The table lists the formation energy and band gap of 10 crystals that contain lanthanum, calculated with PBEsol in GPAW 26.7.0.

\begin{tabular}{lrrr}
\hline
crystal & structure & formation energy (eV/atom) & band gap (eV) \\
\hline
LaYMgO4 & Aem2 & -3.231 & 3.850 \\
LaY3O6 & R-3 & -3.564 & 4.094 \\
LaTlAsCl & R3m & -1.256 & 1.762 \\
KLaNbBiO6 & F-43m & -2.252 & 0.524 \\
La2LuScO6 & P-6m2 & -3.505 & 3.150 \\
Ca3LaTaAl3O12 & Amm2 & -3.028 & 0.000 \\
LaScB6C6 & R3m & -0.030 & 0.000 \\
La2Ga3In9 & Cm & -0.311 & 0.000 \\
LaCeAu2Bi2Sb2 & Pmm2 & -0.698 & 0.000 \\
LaYSc2O6 & P-3m1 & -3.552 & 3.225 \\
\hline
\end{tabular}

In most cases, the crystals with the larger band gap have the lower formation energy. Compare LaTlAsCl with Ca3LaTaAl3O12: band gap 1.762 eV against 0.000 eV, formation energy −1.256 eV/atom against −3.028 eV/atom. The band gap of LaTlAsCl is larger, and still its formation energy is higher. Averaged over the 3 crystals that contain yttrium, the band gap is 3.723 eV, against 0.777 eV for the others.